Crystals that contain indium: elastic constant C11, elastic constant C44, minimum optical phonon frequency and volume per atom

The table below lists the elastic constant C11, elastic constant C44, minimum optical phonon frequency and volume per atom of 9 crystals that contain indium. All values were calculated with PET-OMat-S in UPET.

```
crystal       structure  C11 (GPa)  C44 (GPa)  min. optical phonon at Γ (cm⁻¹)  volume per atom (Å³)
MnInPt         P6_3/mmc        148         12                            34.67                 17.55
GaIn2Sb2P          P3m1         78         20                            30.96                 30.94
In2CS               R3m        125         21                            66.98                 21.46
Al5InP6            P3m1        138         36                            47.89                 21.73
InFeBi2O6            R3        190         38                            82.64                 13.92
NbInPt     half-Heusler        210         65                           172.41                 20.69
Ba2InPO6         P4/mmm        201         65                          −630.31                 13.80
Cr2InBiO6            R3        259         67                           113.58                 12.50
Al5In2N7          I-4m2        320        128                            84.04                 12.02
```

Crystals with a higher elastic constant C44 mostly have a higher elastic constant C11 as well, although this is a tendency and not a strict rule. In2CS departs from this tendency: its elastic constant C44 is higher than that of MnInPt (21 GPa against 12 GPa), yet its elastic constant C11 is lower (125 GPa against 148 GPa). A negative entry in the phonon table should be read as an imaginary frequency. Its presence tells us that this form of the structure is not stable.